# Maximum shift of a host atom, outward shift of the neighbours, gap between filled and empty levels and defect formation energy of point defects in crystals that contain tellurium

The table below lists the maximum shift of a host atom, outward shift of the neighbours, gap between filled and empty levels and defect formation energy of 9 point defects in crystals that contain tellurium, calculated with r2SCAN in VASP.

| crystal | crystal structure | defect | max. shift of a host atom (Å) | mean outward shift of neighbours (Å) | gap between filled and empty levels (eV) | defect formation energy (eV) |
|---|---|---|---|---|---|---|
| Pb4Te2SeS | Pmm2 | S-on-Se antisite, cell of 32 atoms | 0.069 | −0.1 | 0.691 | 0.1 |
| CdPb4Te4S | R3m | Cd-on-Pb antisite (site 1 of 4), cell of 30 atoms | 0.237 | −0.2 | 0.806 | 0.3 |
| Sn3Te2S | P-3m1 | Te-on-S antisite, cell of 24 atoms | 0.139 | 0.1 | 0.000 | 0.4 |
| Ge6Te5Se | Cm | Ge vacancy (site 2 of 6), cell of 35 atoms | 0.193 | 0.0 | 0.000 | 0.4 |
| Hg6Te3Se2S | P3m1 | Se vacancy (site 2 of 2), cell of 35 atoms | 2.136 | 0.0 | 0.000 | 1.3 |
| BiSb3Te2Se4 | – | Sb vacancy (site 1 of 3), sheet, cell of 19 atoms | 0.491 | 0.1 | 0.000 | 2.2 |
| Cd2PbTe2Se | Cm | Cd vacancy (site 4 of 4), cell of 35 atoms | 0.246 | −0.1 | 0.000 | 2.4 |
| Cd6TeSe5 | Cm | Se vacancy (site 5 of 5), cell of 23 atoms | 1.224 | −0.2 | 1.111 | 3.1 |
| MgTe | wurtzite | Te vacancy, cell of 35 atoms | 0.465 | −0.4 | 1.857 | 4.1 |

As a rule, the defect formation energy tends to be higher where the maximum shift of a host atom is larger. Compare the Se vacancy in Hg6Te3Se2S and the Te vacancy in MgTe: the Se vacancy in Hg6Te3Se2S has a larger maximum shift of a host atom, 2.136 Å against 0.465 Å, and still its defect formation energy of 1.3 eV is lower than the 4.1 eV of the Te vacancy in MgTe.

The mean maximum shift of a host atom is 0.184 Å among the 3 crystals that contain lead and 0.775 Å among all others. The largest maximum shift of a host atom belongs to the Se vacancy in Hg6Te3Se2S, at 2.136 Å. The smallest belongs to the S-on-Se antisite in Pb4Te2SeS, at 0.069 Å.

All defects here are neutral. Their energies refer to atoms exchanged with the pure elements.